Calculated volume per atom, formation energy and density for 10 crystals that contain antimony follow. Method: PBEsol, program: GPAW. The mass column is derived from the formula alone.

```
crystal,mean atomic mass (u),volume per atom (Å³),formation energy (eV/atom),density (g/cm³)
Al3B2SbAs4 (Cm),52,20.173,0.064,4.313
AgSbO3 (R-3c),56,11.907,-0.952,7.743
Ga3SbAs2 (Imm2),80,24.771,-0.234,5.372
ZrNi2Sb (P6_3/mmc),83,15.453,-0.629,8.875
ZnSiSb2 (P3m1),84,27.148,0.133,5.153
Sb3Se2S (P-3m1),93,23.921,-0.076,6.424
GeSn2Sb (Cm),108,25.061,0.047,7.153
MoSb2 (Pnnm),113,22.810,0.152,8.238
GeSb2Te4 (I-4m2),118,30.487,-0.007,6.431
CdSnSb2 (I-42d),119,33.934,0.002,5.807
```

At the top of the volume per atom range is CdSnSb2 with 33.934 Å³. At the bottom is AgSbO3 with 11.907 Å³. As a rule, the volume per atom is larger in crystals whose mean atomic mass is higher. Compare MoSb2 and ZnSiSb2: mean atomic mass is 113 u and 84 u, volume per atom is 22.810 Å³ and 27.148 Å³. So MoSb2 has the higher mean atomic mass but the smaller volume per atom. The mean atomic mass of ZrNi2Sb and ZnSiSb2 is almost equal, 83 u and 84 u. Their volume per atom differs clearly: 15.453 Å³ against 27.148 Å³.